### Computed minimum direct gaps of crystals of space group P3m1

This file holds minimum direct gaps for 13 crystals of space group P3m1. The values come from HSE06@PBE calculations run in GPAW. Before these calculations, all structures had been relaxed with PBEsol. The mean atomic mass is given by the formula of each crystal. It is not a result of the calculations.

| crystal | minimum direct gap (eV) | mean atomic mass (u) |
|---|---|---|
| SiC7 | 4.4 | 14 |
| Al2GaBN4 | 4.9 | 24 |
| Ga2B2PN3 | 1.8 | 29 |
| Al5Ga5C6N2 | 2.1 | 32 |
| MgGePN | 2.8 | 35 |
| MgZn5S6 | 3.5 | 45 |
| Ga7InP8 | 1.7 | 53 |
| SiGe7 | 0.6 | 67 |
| Zn4TeSe3 | 1.4 | 78 |
| La2AsN | 2.0 | 92 |
| SrInAs | 0.7 | 92 |
| ZnCd2Te3 | 1.5 | 112 |
| ZnCdHgTe3 | 0.9 | 127 |

The minimum direct gap is largest for Al2GaBN4 and smallest for SiGe7. The values are 4.9 eV and 0.6 eV. Crystals with a larger minimum direct gap mostly have a lower mean atomic mass. There are exceptions. ZnCd2Te3 is an exception. Its minimum direct gap is larger than that of SiGe7 (1.5 eV against 0.6 eV). Yet its mean atomic mass is higher: 112 u against 67 u. MgZn5S6 and Ga2B2PN3 are another exception. MgZn5S6 has the larger minimum direct gap (3.5 eV against 1.8 eV), but its mean atomic mass is higher: 45 u against 29 u. The 3 crystals that contain tellurium have a mean minimum direct gap of 1.3 eV. The others have a mean of 2.5 eV.

Not all of these crystals may be possible to make. Calculations of this kind do not show this. Some exist only on paper.